Computed maximum gap near the Fermi level, distance to the site's neighbours and change in volume per atom across point defects in crystals that contain gallium

Here are maximum gap near the Fermi level, distance to the site's neighbours and change in volume per atom for 8 point defects in crystals that contain gallium. Every value was calculated with r2SCAN, using VASP 6.6.1.

```
crystal     crystal structure                      defect  max. gap near the Fermi level (eV)  mean distance to neighbours (Å)  change in volume (%)
AlGa2Sb2As               Imm2  Si-doped, cell of 30 atoms                                0.65                            2.403                  −1.9
Ga2AsP                     Cm                      25% Si                                1.00                            2.385                  −0.5
Ga5As3P2                I-4m2  Si-doped, cell of 30 atoms                                1.35                            2.382                  −0.2
Al2Ga3InP6               Pmm2                     8.33% S                                1.59                            2.437                   0.0
GaInN2                   P3m1  Sn-doped, cell of 36 atoms                                0.62                            2.069                   0.5
KGaF4                   I-4m2  Zn-doped, cell of 30 atoms                                5.18                            1.827                   0.8
Al2GaInO6                  R3  Sn-doped, cell of 40 atoms                                3.28                            2.083                   4.0
GaN               zinc blende  Se-doped, cell of 32 atoms                                1.62                            2.369                   5.6
```

Of all entries, Zn-doped KGaF4 shows the largest maximum gap near the Fermi level, 5.18 eV, and Sn-doped GaInN2 the smallest, 0.62 eV. There is a tendency for change in volume per atom and maximum gap near the Fermi level to rise together: where the change in volume per atom is larger, the maximum gap near the Fermi level is usually larger too.

Against the tendency, Sn-doped GaInN2 and Ga2AsP with 25% Si stand the other way round in maximum gap near the Fermi level: Sn-doped GaInN2 has the larger change in volume per atom (0.5 % vs. −0.5 %), but a maximum gap near the Fermi level of 0.62 eV, which is smaller than 1.00 eV. For the 3 entries that contain arsenic, the mean maximum gap near the Fermi level comes to 1.00 eV. The remaining crystals average 2.46 eV.